Calculated Young's modulus and transverse speed of sound for crystals of space group C2/m

What follows is a table of Young's modulus and transverse speed of sound for 14 crystals of space group C2/m, computed with PET-OMAD-S in UPET. Keep in mind that the mean atomic mass is simply worked out from the formula.

| crystal | Young's modulus (GPa) | transverse speed of sound (km/s) | mean atomic mass (u) |
|---|---|---|---|
| Ti3CN2 | 450 | 5.84 | 31 |
| Ta3NbC4 | 390 | 3.43 | 85 |
| Sc4GaInN6 | 303 | 4.66 | 37 |
| TiO2 | 166 | 4.05 | 27 |
| NaLi2Rh3O6 | 150 | 3.05 | 37 |
| Ti3Mo4 | 137 | 2.49 | 75 |
| GaIn2Cu3O6 | 123 | 2.67 | 49 |
| Hf2Ta3 | 78 | 1.33 | 180 |
| Ge4SnSe4S | 78 | 2.30 | 76 |
| Pb2SeS | 61 | 1.71 | 131 |
| Na2MgSnSe4 | 58 | 2.27 | 63 |
| Pb6TeSe2S3 | 55 | 1.61 | 135 |
| Sb4Te3Se3 | 42 | 1.62 | 111 |
| Sr | 16 | 1.49 | 88 |

For Hf2Ta3 the transverse speed of sound is 1.33 km/s, the lowest in the set, whereas Ti3CN2 reaches 5.84 km/s, the highest. In general, a higher Young's modulus comes with a higher transverse speed of sound in this table. Compare Hf2Ta3 with Sb4Te3Se3: Hf2Ta3 has the higher Young's modulus, 78 GPa against 42 GPa, while its transverse speed of sound of 1.33 km/s is lower than the 1.62 km/s of Sb4Te3Se3. Averaged over the 3 crystals that contain titanium, the transverse speed of sound is 4.13 km/s, compared with 2.38 km/s for the rest.